**Point defects in crystals that contain tin, distance to the site's neighbours and change in volume per atom**

The table holds 11 point defects in crystals that contain tin with their distance to the site's neighbours and change in volume per atom, all calculated with PBE using the unnamed plane-wave code.

```
crystal    crystal structure                      defect  mean distance to neighbours (Å)  change in volume (%)
SnSiO4                  Cmmm  Cr-doped, cell of 24 atoms                             1.95                 -3.29
TiMn2SnO6                 R3  In-doped, cell of 40 atoms                             2.20                  0.81
SnC                      R3m                       20% B                             2.28                  2.66
Si5Ge6Sn                P31m   P-doped, cell of 36 atoms                             2.46                 -0.37
KSn2Cl5               I4/mcm                      25% In                             2.62                  0.47
ZnSnAs2                P-4m2  In-doped, cell of 32 atoms                             2.67                  2.40
Cu3PtSn4                P2/m                    8.33% Zn                             2.76                  0.83
SnPbSeS                  R3m                       25% N                             2.82                 -2.74
Si4GeSn3                  P2                      25% Bi                             2.83                 11.06
AlAg6Sn                 Pmm2  Cu-doped, cell of 32 atoms                             2.89                 -0.99
Sn3PbTe4               Pm-3m  Sb-doped, cell of 32 atoms                             3.14                 -1.15
```

Si4GeSn3 with 25% Bi has the largest change in volume per atom in the table (11.06 %), and Cr-doped SnSiO4 has the smallest change in volume per atom (-3.29 %). In these crystals the distance to the site's neighbours and the change in volume per atom look unrelated. For SnPbSeS with 25% N and Si4GeSn3 with 25% Bi the distance to the site's neighbours is almost the same (2.82 Å, 2.83 Å). The change in volume per atom is not: -2.74 % for SnPbSeS with 25% N, 11.06 % for Si4GeSn3 with 25% Bi.